### Crystals of two elements: densities of states near the Fermi level

This table covers densities of states near the Fermi level for 11 crystals of two elements. The numbers come from calculations. They were run in FLEUR with WC. The structures came from an earlier relaxation. That relaxation used r2SCAN. The atomic mass column needs no calculation. The formula fixes it.

```
crystal              mean atomic mass (u)  DOS within 0.2 eV of the Fermi level (states/eV per atom)
Ni8W (I4/mmm)                        72.6                                                      1.215
LuTe (WC type)                      151.3                                                      1.009
NiRu5 (P-6m2)                        94.0                                                      0.980
Al3Rh5 (Cmmm)                        74.4                                                      0.651
LuAl2 (cubic Laves)                  76.3                                                      0.615
Ni2Si (P6_3/mmc)                     48.5                                                      0.559
Al3Cu (Cu3Au type)                   36.1                                                      0.349
Cu7Au (P-6m2)                        80.2                                                      0.345
In3Ni2 (P-3m1)                       92.4                                                      0.339
Al3Rh (Cu3Au type)                   46.0                                                      0.315
InCu2 (P6_3/mmc)                     80.6                                                      0.184
```

In this set, the mean atomic mass does not follow the density of states near the Fermi level in any clear way.